Calculated with PBE in VASP, the band gap, formation energy and volume per atom of 7 crystals of space group P6_422 are collected in the table below. Of the quantities shown, the mean atomic mass is the one set by the formula alone.

| crystal | band gap (eV) | formation energy (eV/atom) | mean atomic mass (u) | volume per atom (Å³) |
|---|---|---|---|---|
| BSbO4 | 1.99 | -1.4833 | 32.8 | 14.91 |
| TaSi2 | 0.00 | -0.4734 | 79.0 | 14.67 |
| VSi2 | 0.00 | -0.4852 | 35.7 | 12.77 |
| ZnTe | 0.27 | -0.3127 | 96.5 | 26.67 |
| CrSi2 | 0.35 | -0.3567 | 36.1 | 11.88 |
| SnO2 | 1.82 | -1.2790 | 50.2 | 23.26 |
| SiO2 | 5.54 | -2.8001 | 20.0 | 14.02 |

Where the band gap is larger, the formation energy is usually lower. CrSi2 and VSi2 run against this tendency: CrSi2 has the larger band gap (0.35 eV against 0.00 eV), yet its formation energy is higher, -0.3567 eV/atom against -0.4852 eV/atom. The 3 crystals that contain oxygen have a mean band gap of 3.12 eV, the others one of 0.15 eV.

Band gaps calculated with PBE are usually smaller than measured ones.